### Hafnium vacancies: maximum shift of a host atom and maximum atomic spin moment

The data set covers 8 hafnium vacancies. For each of them it gives the maximum shift of a host atom and maximum atomic spin moment, calculated with r2SCAN using VASP 6.6.1.

```
crystal    crystal structure                                      defect  max. shift of a host atom (Å)  max. spin moment of an atom (μB)
Hf3SnO8                 Immm  Hf vacancy (site 2 of 2), cell of 23 atoms                           0.58                              0.67
HfSiO4              I4_1/amd                Hf vacancy, cell of 35 atoms                           0.17                              0.45
ZrHf3O8                 Amm2  Hf vacancy (site 1 of 2), cell of 23 atoms                           0.29                              0.68
Hf2GeSnO8               Pmmm  Hf vacancy (site 2 of 3), cell of 23 atoms                           0.19                              0.53
HfO2                  Pca2_1                Hf vacancy, cell of 23 atoms                           0.76                              0.77
ZrHfO4                 P-4m2                Hf vacancy, cell of 23 atoms                           0.28                              0.68
HfTiO4              P2_12_12                Hf vacancy, cell of 23 atoms                           0.21                              0.67
ZrHf2TiO8              P-42m                Hf vacancy, cell of 23 atoms                           0.34                              0.54
```

A larger maximum atomic spin moment usually goes with a larger maximum shift of a host atom in this table, with some exceptions. For the Hf vacancy in ZrHf3O8 and the Hf vacancy in Hf3SnO8 the tendency is reversed: maximum atomic spin moment 0.68 μB against 0.67 μB, maximum shift of a host atom 0.29 Å against 0.58 Å, so the Hf vacancy in ZrHf3O8 has the larger maximum atomic spin moment but the smaller maximum shift of a host atom. Likewise, the Hf vacancy in ZrHfO4 has a larger maximum atomic spin moment than the Hf vacancy in ZrHf2TiO8 (0.68 μB and 0.54 μB, respectively), while its maximum shift of a host atom is smaller than that of the Hf vacancy in ZrHf2TiO8 (0.28 Å against 0.34 Å).